Crystals that contain oxygen: minimum direct gap and formation energy

For 11 crystals that contain oxygen, the table gives the minimum direct gap and formation energy that PBEsol calculations in VASP 6.6.1 yield. Unlike the other columns, the mean atomic mass comes from the formula alone, not from the calculations.

| crystal | minimum direct gap (eV) | mean atomic mass (u) | formation energy (eV/atom) |
|---|---|---|---|
| YScO3 (Pmn2_1) | 2.223 | 36.37 | -3.54 |
| LuScV2O8 (I-4m2) | 2.729 | 37.48 | -3.01 |
| Ca5CdO6 (Cm) | 2.411 | 34.07 | -2.67 |
| BaAl2SnO6 (R32) | 0.314 | 40.60 | -2.47 |
| TiMnO3 (R3c) | 0.876 | 30.16 | -2.46 |
| ScAlFe2O6 (R3) | 0.689 | 27.96 | -2.31 |
| TiCd2SiO6 (Fm-3m) | 0.502 | 39.68 | -2.11 |
| NbTlO3 (Pbcm) | 2.904 | 69.06 | -2.07 |
| ScSb5O12 (R-3m) | 3.070 | 46.99 | -1.66 |
| In2O3 (Fdd2) | 0.558 | 55.53 | -1.55 |
| MgHg7O8 (Cm) | 0.425 | 97.28 | -0.55 |

Across the table, the minimum direct gap and the formation energy vary without any evident connection. The mean minimum direct gap is 2.178 eV among the 4 crystals that contain scandium, compared with 1.141 eV among the others. Of all entries, ScSb5O12 has the largest minimum direct gap, at 3.070 eV, and BaAl2SnO6 the smallest minimum direct gap, at 0.314 eV.